**A look at crystals of two elements through their mean nearest-neighbour distance and minimum direct gap**

Using VASP 6.6.1 and the PBE+D3(BJ) method, we computed the mean nearest-neighbour distance and minimum direct gap for 7 crystals of two elements, and the table gathers them in one place. Only the mean atomic mass does not come from the calculations, since it is determined by the formula.

```
crystal            mean nearest-neighbour distance (Å)  mean atomic mass (u)  minimum direct gap (eV)
BeO (zinc blende)                               1.6446                    13                      7.6
BeO (P4_2/mnm)                                  1.6152                    13                      7.3
CaO (rock salt)                                 2.3915                    28                      4.0
MgCl2 (fluorite)                                2.7212                    32                      3.8
Ta2O5 (P2_1/m)                                  1.8657                    63                      3.2
As2S3 (P-1)                                     2.2821                    49                      1.8
HgI2 (P4_2/nmc)                                 2.8384                   151                      1.1
```

Of all the crystals in the table, HgI2 has the largest mean nearest-neighbour distance, at 2.8384 Å, and BeO (P4_2/mnm) has the smallest, at 1.6152 Å. Crystals with a larger minimum direct gap tend to have a smaller mean nearest-neighbour distance. One exception is CaO. Its minimum direct gap of 4.0 eV is larger than the 3.2 eV of Ta2O5, but its mean nearest-neighbour distance, at 2.3915 Å, is larger than that of Ta2O5, at 1.8657 Å. Likewise, when MgCl2 is compared with As2S3, the minimum direct gap is larger for MgCl2 (3.8 eV, against 1.8 eV for As2S3), but the mean nearest-neighbour distance of MgCl2 is larger than that of As2S3, with 2.7212 Å against 2.2821 Å.